Here are 7 crystals that contain oxygen. We calculated their minimum direct gaps with PBEsol, using CP2K 2026.2. Structures first, then these numbers. The structures were relaxed with PBE. The mean atomic mass is just the formula, worked out. No calculation needed.

| crystal | structure | mean atomic mass (u) | minimum direct gap (eV) |
|---|---|---|---|
| HfPbO3 | Amm2 | 86.7 | 2.74 |
| HfO2 | P2_1/c | 70.2 | 3.96 |
| Ti2Sn3O10 | Cmmm | 40.8 | 1.48 |
| LuTaO4 | Pc | 70.0 | 3.56 |
| LuYO3 | P6_3/mmc | 62.4 | 3.02 |
| AgIO4 | I-42m | 49.8 | 1.07 |
| LaFeO3 | R-3c | 48.6 | 0.84 |

Which crystal has the largest minimum direct gap? That's HfO2, at 3.96 eV. The smallest belongs to LaFeO3, at 0.84 eV. Now compare the mean atomic mass with the minimum direct gap. A higher mean atomic mass mostly comes with a larger minimum direct gap. Here's an exception. The mean atomic mass of HfPbO3, 86.7 u, is higher than the 70.0 u of LuTaO4. Even so, the minimum direct gap of HfPbO3 is smaller: 2.74 eV, where LuTaO4 has 3.56 eV.